Computed mean nearest-neighbour distance and electron affinity of films that contain tin

Below are PBEsol values of mean nearest-neighbour distance and electron affinity for 10 films that contain tin, obtained with VASP 6.6.1.

| crystal | crystal structure | film | mean nearest-neighbour distance (Å) | electron affinity (eV) |
|---|---|---|---|---|
| GeSnO4(001) | I4_1/a | 5.4 Å | 1.837 | 6.4 |
| SnS(010) | Pnma | 6.0 Å | 2.495 | 4.3 |
| ZnSnO3(001) | C2/m | 7.5 Å | 1.953 | 6.0 |
| Ge2SnN4(010) | P2_1/m | 4.8 Å | 1.832 | 5.8 |
| MgSnO3(001) | C2/m | 6.0 Å | 1.978 | 4.8 |
| PbSnS2(110) | P4/mmm | 5.8 Å | 2.595 | 3.0 |
| Mg2ZnSnO4(110) | I4mm | 8.7 Å | 2.003 | 3.0 |
| Si2Ge2SnC(100) | Imm2 | 3.6 Å | 2.128 | 4.0 |
| HfSnO4(010) | – | 7 Å, O at the surface | 1.999 | 5.5 |
| SnPb2Te2Se(100) | Imm2 | 8.9 Å | 2.892 | 3.9 |

A larger electron affinity tends to go with a smaller mean nearest-neighbour distance. One departure: SnS(010) exceeds Mg2ZnSnO4(110) in electron affinity (4.3 eV against 3.0 eV), while its mean nearest-neighbour distance of 2.495 Å is larger than the 2.003 Å of Mg2ZnSnO4(110).